Computed elastic constant C11 and elastic constant C12 for a set of crystals of space group R-3m

We begin with a table of 9 crystals of space group R-3m. It shows the elastic constant C11 and elastic constant C12 of each crystal, calculated in MACE 0.3.16 with MACE-MPA-0.

```
crystal	C11 (GPa)	C12 (GPa)
Li4GaIn2Bi	53	18.03
SrMgTe2	62	28.55
Ge4SnSe5	96	31.49
MgPdO2	112	185.03
CeTiS2	117	43.12
CoAgAs4	118	82.76
Mn2CdFe4Pb	184	84.68
In2Fe3Mo3	211	128.55
TiTaSi2	219	48.93
```

In most cases, a crystal whose elastic constant C11 is higher also has an elastic constant C12 that is higher. Not every crystal fits this picture. For TiTaSi2 the elastic constant C11 is 219 GPa, which is higher than the 112 GPa of MgPdO2, but for MgPdO2 the elastic constant C12 is 185.03 GPa, and that of TiTaSi2, 48.93 GPa, is lower.